# Outward shift of the neighbours, gap between filled and empty levels and maximum shift of a host atom for a set of point defects in crystals that contain selenium

We used the unnamed code with PBE to calculate the outward shift of the neighbours, gap between filled and empty levels and maximum shift of a host atom of 19 point defects in crystals that contain selenium. The table shows the values.

| crystal | crystal structure | defect | mean outward shift of neighbours (Å) | gap between filled and empty levels (eV) | max. shift of a host atom (Å) |
|---|---|---|---|---|---|
| In2SeS | – | In vacancy (next to 1 In and 3 S), sheet, cell of 35 atoms | 0.12 | 0.000 | 1.0 |
| Li2ZnSeO | P4/mmm | O vacancy, cell of 39 atoms | 0.05 | 0.000 | 0.1 |
| Pt4Se7S | – | Pt vacancy (site 3 of 3), sheet, cell of 23 atoms | −0.09 | 0.190 | 0.7 |
| LuYSe2F2 | R-3m | F vacancy, cell of 23 atoms | −0.26 | 0.000 | 0.6 |
| Zn3CdSeS3 | Cm | S vacancy (site 3 of 3), +1.6% biaxial strain in the (001) plane, cell of 31 atoms | −0.09 | 1.329 | 1.1 |
| CdHg2Se3 | P3m1 | Hg-on-Se antisite (next to 4 Hg), cell of 24 atoms | 0.19 | 0.121 | 0.6 |
| ZnHgSiSe4 | I-4 | Si vacancy, cell of 34 atoms | −0.52 | 1.146 | 0.9 |
| ZrSnSe4 | – | Se-on-Sn antisite, sheet, cell of 36 atoms | −0.09 | 0.000 | 0.2 |
| Zn2CdSe3 | P3m1 | Cd vacancy (site 1 of 2), cell of 47 atoms | −0.23 | 0.000 | 0.2 |
| AgBiP2Se6 | – | P vacancy (site 1 of 2), sheet, cell of 29 atoms | −0.49 | 0.000 | 1.0 |
| Zn4SeS3 | Amm2 | Zn vacancy (next to 2 S and 2 Se), cell of 47 atoms | −0.13 | 0.000 | 0.2 |
| Pb4TeSeS2 | P2/m | Pb vacancy (next to 3 S, 2 Se and 1 Te), cell of 31 atoms | 0.12 | 0.000 | 0.3 |
| Zn2SeS | P-4m2 | S-on-Se antisite, cell of 32 atoms | −0.09 | 1.500 | 0.1 |
| Ge4Se7S | C2 | S-on-Se antisite (site 3 of 4), cell of 36 atoms | −0.05 | 1.738 | 0.1 |
| SnSeS | – | Se vacancy, sheet, cell of 35 atoms | 0.32 | 0.000 | 0.4 |
| ZrTiTe2Se2 | – | Se vacancy (next to 1 Ti and 2 Zr), sheet, cell of 35 atoms | 0.45 | 0.000 | 0.5 |
| W2MoSeS5 | – | W vacancy (next to 5 S and 1 Se), sheet, cell of 26 atoms | 0.02 | 0.101 | 0.3 |
| Sc2SeO2 | I4/mmm | Sc vacancy, cell of 44 atoms | 0.13 | 0.000 | 0.2 |
| Cd2Hg2SeS3 | R3m | Cd vacancy (next to 1 S and 3 Se), cell of 31 atoms | −0.19 | 0.000 | 0.2 |

In this set, the outward shift of the neighbours does not follow the gap between filled and empty levels in any clear way. The Se vacancy in ZrTiTe2Se2 has the largest outward shift of the neighbours, at 0.45 Å, and the Si vacancy in ZnHgSiSe4 the smallest, at −0.52 Å.